**Calculated values: heat capacity at 300 K, entropy at 298 K and mean nearest-neighbour distance of crystals of three elements**

For 14 crystals of three elements, the table gives the heat capacity at 300 K, entropy at 298 K and mean nearest-neighbour distance as calculated with PET-OMAD-S in UPET 0.3.1. Mean atomic masses are taken from the formulas, not from the calculations.

\begin{tabular}{lrrrr}
\hline
crystal & isobaric heat capacity at 300 K (J/(K·mol of atoms)) & entropy at 298 K (J/(K·mol of atoms)) & mean nearest-neighbour distance (Å) & mean atomic mass (u) \\
\hline
Ga2SbP (P3m1) & 23.17 & 33 & 2.433 & 73 \\
Sc4SbP3 (Pm-3m) & 23.03 & 28 & 2.704 & 49 \\
AlB3As4 (P-43m) & 19.26 & 20 & 2.157 & 45 \\
RuWGe2 (Heusler) & 24.53 & 37 & 2.649 & 108 \\
Sc4Cu3Ru (Im-3m) & 24.06 & 34 & 2.767 & 59 \\
ZrSnS4 (I-4) & 22.97 & 36 & 2.407 & 56 \\
NbRuSb (half-Heusler) & 23.68 & 32 & 2.651 & 105 \\
Cd4TeSe3 (P-43m) & 24.19 & 44 & 2.664 & 102 \\
Ti3InC (Pm-3m) & 21.18 & 24 & 2.273 & 54 \\
ScInN2 (R-3m) & 20.66 & 20 & 2.260 & 47 \\
WGe3O8 (Immm) & 19.04 & 17 & 1.926 & 44 \\
GaB2P3 (P3m1) & 17.97 & 16 & 2.019 & 31 \\
LiAlTe2 (I-42d) & 22.94 & 36 & 2.651 & 72 \\
YScN2 (R3m) & 19.65 & 19 & 2.127 & 40 \\
\hline
\end{tabular}

A higher mean atomic mass mostly goes with a higher heat capacity at 300 K. One exception is Ga2SbP, whose mean atomic mass (73 u) is higher than that of Sc4Cu3Ru (59 u) while its heat capacity at 300 K (23.17 J/(K·mol of atoms)) is lower than that of Sc4Cu3Ru (24.06 J/(K·mol of atoms)). Likewise, LiAlTe2 has a higher mean atomic mass than Sc4SbP3 (72 u vs. 49 u) but a lower heat capacity at 300 K (22.94 J/(K·mol of atoms) vs. 23.03 J/(K·mol of atoms)). Averaged over the 3 crystals that contain ruthenium, the heat capacity at 300 K is 24.09 J/(K·mol of atoms). The remaining crystals average 21.28 J/(K·mol of atoms). In the table, the highest heat capacity at 300 K belongs to RuWGe2 (24.53 J/(K·mol of atoms)) and the lowest heat capacity at 300 K to GaB2P3 (17.97 J/(K·mol of atoms)).